**Defect formation energy and maximum shift of a host atom of lithium vacancies**

The table below lists the defect formation energy and maximum shift of a host atom of 13 lithium vacancies, all calculated with PBEsol in VASP.

```
crystal    crystal structure                                                                                defect  defect formation energy (eV)  max. shift of a host atom (Å)
LiBr                  I4/mmm                   Li vacancy, +2% biaxial strain in the (001) plane, cell of 31 atoms                         0.768                           0.12
LiGa2Cd                 P2/m                                            Li vacancy (site 2 of 2), cell of 23 atoms                         0.847                           0.32
Li3Sb               P6_3/mmc  Li vacancy (9-fold site), +2.4% biaxial strain in the (0001) plane, cell of 23 atoms                         0.862                           0.15
LiYZrHf                 P3m1                                                          Li vacancy, cell of 35 atoms                         1.094                           0.16
Sr2Li2TeC             Pmn2_1                                           Li vacancy (11-fold site), cell of 23 atoms                         1.179                           0.25
LiFeP                 P4/nmm                                                          Li vacancy, cell of 23 atoms                         1.730                           0.05
CaLiP                  P-62m                                                          Li vacancy, cell of 26 atoms                         2.166                           0.15
Li12WMoN8              P-4m2                                            Li vacancy (site 1 of 4), cell of 43 atoms                         3.292                           0.20
Li2AlInS4                I-4                                            Li vacancy (site 2 of 2), cell of 31 atoms                         3.942                           0.06
LiInO2              I4_1/amd                 Li vacancy, +1.2% biaxial strain in the (001) plane, cell of 31 atoms                         4.593                           0.15
LiH2BrO                 Cmcm                                            Li vacancy (2-fold site), cell of 39 atoms                         4.737                           0.23
LiCl                    Immm                   Li vacancy, −2% biaxial strain in the (110) plane, cell of 31 atoms                         4.783                           0.08
LiTaO3                   R-3                                                          Li vacancy, cell of 39 atoms                         5.593                           0.15
```

Looking at maximum shift of a host atom alone, the Li vacancy in LiGa2Cd leads with 0.32 Å, and the Li vacancy in LiFeP trails with 0.05 Å. Knowing the maximum shift of a host atom of a crystal here says little about its defect formation energy. Only neutral defects are considered, and the energies count atoms as exchanged with the pure elements.